**Defect formation energy and gap between filled and empty levels for oxygen interstitials**

The table lists defect formation energy and gap between filled and empty levels for 19 oxygen interstitials. I calculated all values with PBE in CP2K.

| crystal | crystal structure | defect | defect formation energy (eV) | gap between filled and empty levels (eV) |
|---|---|---|---|---|
| Zr3HfO8 | I-42m | O interstitial, cell of 25 atoms | 1.93 | 4.03 |
| HfO2 | Pbca | O interstitial, cell of 25 atoms | 1.41 | 3.94 |
| LiTaO3 | R-3 | O interstitial, cell of 41 atoms | 1.21 | 3.93 |
| ZrHfO4 | Pc | O interstitial, cell of 25 atoms | 1.68 | 3.55 |
| TaAlN2O | Cc | O interstitial, cell of 41 atoms | −0.25 | 2.93 |
| Li2TaNbO6 | R3 | O interstitial, cell of 41 atoms | 1.78 | 2.91 |
| HfTiPb2O6 | P4mm | O interstitial, cell of 31 atoms | 1.49 | 2.65 |
| Ba2HfTiO6 | Amm2 | O interstitial, cell of 31 atoms | 1.21 | 2.44 |
| MgZnO2 | P-4m2 | O interstitial, cell of 33 atoms | 1.48 | 1.84 |
| Ga2O3 | R-3c | O interstitial, cell of 41 atoms | 5.95 | 1.71 |
| SrSb2O6 | P-31m | O interstitial, cell of 28 atoms | 1.70 | 1.68 |
| Sc3In2N5 | C2/m | O interstitial, cell of 31 atoms | 0.87 | 1.56 |
| AgCl | rock salt | O interstitial, cell of 33 atoms | 1.45 | 0.88 |
| ZnCdTe2 | P3m1 | O interstitial, cell of 37 atoms | −0.19 | 0.64 |
| AlGa2As3 | Cm | O interstitial, −1.6% biaxial strain in the (10-10) plane, cell of 25 atoms | −1.25 | 0.62 |
| Al2In3As2P3 | R3m | O interstitial, cell of 31 atoms | −1.77 | 0.57 |
| In3AsP2 | I-4m2 | O interstitial, cell of 31 atoms | −1.21 | 0.15 |
| ZnGeAs2 | I-42d | O interstitial, cell of 33 atoms | −0.88 | 0.04 |
| SiGe2 | P3m1 | O interstitial, cell of 37 atoms | −2.14 | 0.00 |

Where the defect formation energy is higher, the gap between filled and empty levels is mostly larger as well. The O interstitial in Ga2O3 and the O interstitial in HfO2 go against this. The O interstitial in Ga2O3 has the higher defect formation energy (5.95 eV against 1.41 eV), yet its gap between filled and empty levels is smaller: 1.71 eV against 3.94 eV. The 4 crystals that contain arsenic have a mean defect formation energy of −1.28 eV. The others average 1.31 eV. Neutral defects only. Each energy is for atoms exchanged with the pure elements.